### Maximum gap near the Fermi level and maximum atomic spin moment across point defects in crystals that contain nitrogen

This data set contains 12 point defects in crystals that contain nitrogen. For each, SIESTA with PBEsol provides the calculated maximum gap near the Fermi level and maximum atomic spin moment. The calculations start from structures already relaxed with r2SCAN.

```
crystal	crystal structure	defect	max. gap near the Fermi level (eV)	max. spin moment of an atom (μB)
SiGeN2O	Cc	N vacancy (next to 2 Ge and 1 Si), cell of 29 atoms	1.3	0.376
SrMg2N2	P4mm	Si-doped, cell of 40 atoms	0.4	0.476
ScAlInN3	P3m1	N vacancy (next to 3 In and 1 Sc), cell of 47 atoms	1.0	0.125
Si3N4	P6_3/m	Cr-doped, cell of 28 atoms	0.8	1.746
CuBC4N4	P-43m	Se-doped, cell of 40 atoms	1.8	0.518
Si2GeN4	P2_1/m	Si vacancy (site 2 of 2), cell of 27 atoms	2.8	0.874
Mg2AlIN2	I-4m2	N vacancy, cell of 29 atoms	1.0	0.176
Si2SnN4	Cc	Sn vacancy, cell of 27 atoms	1.4	0.705
YGa2N3	P3m1	Ga vacancy (site 1 of 2), cell of 23 atoms	0.4	0.800
AlBN2	R3m	N vacancy (next to 1 B), cell of 27 atoms	2.0	0.271
Si5GeN8	I-4	Bi-doped, cell of 56 atoms	1.9	0.173
Hf2N2O	C2/m	8.33% C	1.0	0.327
```

Cr-doped Si3N4 has the largest maximum atomic spin moment in the table, at 1.746 μB, and the N vacancy in ScAlInN3 has the smallest, at 0.125 μB. In these data, the maximum gap near the Fermi level does not follow the maximum atomic spin moment in any clear way. Averaged over the 3 crystals that contain aluminium, the maximum atomic spin moment comes to 0.191 μB. The other crystals give a mean of 0.666 μB.